# C-axis Drude plasma energy and Grüneisen parameter across crystals that contain nickel

This table holds c-axis Drude plasma energy and Grüneisen parameter for 7 crystals that contain nickel, all calculated in VASP 6.6.1 at the PBEsol level.

```
crystal           c-axis Drude plasma energy (eV)  Grüneisen parameter at 300 K
AlNi (CsCl type)                              7.2                          1.92
NiAs (NiAs type)                              6.6                          1.97
ZnNiCu2 (P4/mmm)                              4.4                          2.00
Ni2B (I4/mcm)                                 5.6                          1.96
NiSb (NiAs type)                              6.0                          1.96
Al3Ni2 (P-3m1)                                4.6                          1.55
Ga3Ni2 (P-3m1)                                4.6                          1.87
```

C-axis Drude plasma energy and Grüneisen parameter show no clear relation in this table. The highest c-axis Drude plasma energy in the table belongs to AlNi (7.2 eV), the lowest to ZnNiCu2 (4.4 eV).